Calculated with PBE+D3 in GPAW: maximum gap near the Fermi level and maximum atomic spin moment of 7 point defects in crystals that contain silicon. These calculations used structures already relaxed with PBE.

| crystal | crystal structure | defect | max. gap near the Fermi level (eV) | max. spin moment of an atom (μB) |
|---|---|---|---|---|
| Cd3SiO5 | P4/nmm | Cd vacancy (5-fold site), cell of 35 atoms | 0.8 | 0.36 |
| SnSiO4 | C222_1 | Si vacancy, cell of 23 atoms | 1.1 | 0.64 |
| Si2GeN4 | Pm | Si vacancy (site 1 of 4), cell of 27 atoms | 2.6 | 0.33 |
| MgZnSiGeO6 | R3 | Ge vacancy, cell of 39 atoms | 2.8 | 0.33 |
| SiS2 | – | In-doped, sheet, cell of 24 atoms | 3.1 | 0.16 |
| SiO2 | P4_12_12 | 12.5% Sb | 3.3 | 0.18 |
| SiGeO4 | I-4 | Al-doped, +2.25% biaxial strain in the (001) plane, cell of 24 atoms | 4.4 | 0.12 |

As a rule, where the maximum atomic spin moment is larger, the maximum gap near the Fermi level is smaller. The Si vacancy in SnSiO4 and the Cd vacancy in Cd3SiO5 go against this. The Si vacancy in SnSiO4 has the larger maximum atomic spin moment (0.64 μB against 0.36 μB), yet its maximum gap near the Fermi level is larger: 1.1 eV against 0.8 eV. Of all entries, Al-doped SiGeO4 shows the largest maximum gap near the Fermi level (4.4 eV) and the Cd vacancy in Cd3SiO5 the smallest (0.8 eV).